**Computed distance to the site's neighbours and maximum gap near the Fermi level of point defects in crystals that contain tellurium**

Here we have 18 point defects in crystals that contain tellurium, and for each of them the distance to the site's neighbours and maximum gap near the Fermi level as calculated with PBEsol. The calculations were run in VASP.

| crystal | crystal structure | defect | mean distance to neighbours (Å) | max. gap near the Fermi level (eV) |
|---|---|---|---|---|
| Ni3TeO6 | R3 | Nb-doped, cell of 40 atoms | 2.0136 | 0.241 |
| Cd3TeO6 | P2_1/c | 16.7% In | 2.3496 | 0.623 |
| Zn4TeSe3 | P3m1 | 8.33% Cl | 2.5998 | 0.359 |
| BiSb3Te5Se | – | 20% P, sheet | 2.6490 | 0.702 |
| ZnTe | I-4m2 | 6.25% Li, +1.5% biaxial strain in the (001) plane | 2.6679 | 1.215 |
| Zn3Te2Se | Cm | 16.7% Ga | 2.6930 | 0.662 |
| Hg4TeS3 | P-4m2 | 12.5% Bi | 2.7194 | 0.355 |
| In2HgTe4 | I-4 | 10% Zr | 2.7642 | 0.626 |
| WTe2 | – | 4.17% Sb, sheet | 2.7663 | 1.045 |
| MgCdTe2 | R3m | Ga-doped, +0.75% biaxial strain in the (0001) plane, cell of 28 atoms | 2.7768 | 1.014 |
| MgZn2Cd3Te6 | P3m1 | Cl-doped, cell of 36 atoms | 2.9139 | 0.707 |
| Mg2Cd3Te5 | R3m | In-doped, cell of 30 atoms | 2.9196 | 0.872 |
| Ca2TeSe | P4/mmm | As-doped, cell of 32 atoms | 3.0151 | 1.072 |
| Cd2TeSe | Pmn2_1 | 12.5% I | 3.0212 | 0.368 |
| PbTe | rock salt | Ag-doped, cell of 32 atoms | 3.0709 | 0.535 |
| Ca4Te3Se | Pm-3m | 25% Bi | 3.1300 | 0.443 |
| CdTe | zinc blende | Sr-doped, cell of 32 atoms | 3.1356 | 0.730 |
| BiSbTe3 | – | 14.3% Pb, sheet | 3.2307 | 0.590 |

We see no systematic link between the distance to the site's neighbours and the maximum gap near the Fermi level among these crystals. No crystal in the table exceeds BiSbTe3 with 14.3% Pb in distance to the site's neighbours, which reaches 3.2307 Å there, and none falls below Nb-doped Ni3TeO6, at 2.0136 Å.